## Formation energy and mean nearest-neighbour distance of crystals that contain iodine: calculated values

Below are calculated values of formation energy and mean nearest-neighbour distance for 14 crystals that contain iodine. All calculations used PET-OMAD-S in UPET.

```
crystal        structure  formation energy (eV/atom)  mean nearest-neighbour distance (Å)
Zn2SbI             P-6m2                      -0.078                                 2.82
Zn2PI               P3m1                      -0.313                                 2.40
Cu2HgI4            I-42m                      -0.349                                 2.62
Ag6ICl5             Cmmm                      -0.381                                 2.68
MgInTe2I            P2/m                      -0.444                                 2.87
Hf2Si2PI            P4mm                      -0.705                                 2.65
Cs8Mg4Sb3AsI4         P1                      -0.854                                 3.15
Ca4SiI4            P-43m                      -0.996                                 3.04
CsKPb2I6          P4/mmm                      -1.065                                 3.37
CsPbI2Cl            Pmmm                      -1.246                                 3.21
RbSr2AsI2          P-6m2                      -1.440                                 3.31
K3LiI4             Pm-3m                      -1.460                                 3.41
Cs3KI4             Pm-3m                      -1.631                                 3.76
Cs3I2Br           P4/mmm                      -1.735                                 3.80
```

Most crystals with a larger mean nearest-neighbour distance show a lower formation energy. One exception is Zn2SbI against Cu2HgI4: Zn2SbI has the larger mean nearest-neighbour distance (2.82 Å against 2.62 Å), yet its formation energy is higher (-0.078 eV/atom against -0.349 eV/atom). The 5 crystals that contain caesium have a mean formation energy of -1.306 eV/atom. The others average -0.685 eV/atom.